**Computed values of Fermi velocity, lattice parameter a and density of states near the Fermi level across crystals of space group F-43m that contain gold**

This section reports calculated Fermi velocity, lattice parameter a and density of states near the Fermi level for 10 crystals of space group F-43m that contain gold. All values were obtained with PBEsol as implemented in VASP.

```
crystal   mean Fermi velocity (×10⁵ m/s)   a (Å)  DOS within 0.2 eV of the Fermi level (states/eV per atom)
LiInCuAu                            12.3  6.2383                                                       0.26
CuAgAuSn                            11.0  6.4891                                                       0.23
MnNiAuGe                             4.8  6.0926                                                       0.58
Cu2AuSb                              5.5  6.3913                                                       0.48
LiTlCuAu                            11.8  6.3330                                                       0.27
ScZrGaAu                             1.9  6.7140                                                       1.36
LiGaCuAu                            11.6  6.0405                                                       0.26
LiGaAuPt                            10.1  6.1997                                                       0.33
LiAlCuAu                            11.8  6.0197                                                       0.26
CdAu2Sn                             11.5  6.8348                                                       0.36
```

At the two ends of the range in Fermi velocity are ScZrGaAu, with 1.9 ×10⁵ m/s, and LiInCuAu, with 12.3 ×10⁵ m/s. In general, the Fermi velocity is lower where the density of states near the Fermi level is higher, with some exceptions. Not every pair follows the trend, however. LiTlCuAu has a higher density of states near the Fermi level than CuAgAuSn, with 0.27 states/eV per atom compared with 0.23 states/eV per atom, but its Fermi velocity of 11.8 ×10⁵ m/s is higher than the 11.0 ×10⁵ m/s of CuAgAuSn. The mean Fermi velocity is 11.5 ×10⁵ m/s for the 5 crystals that contain lithium and 6.9 ×10⁵ m/s for all other crystals in the table.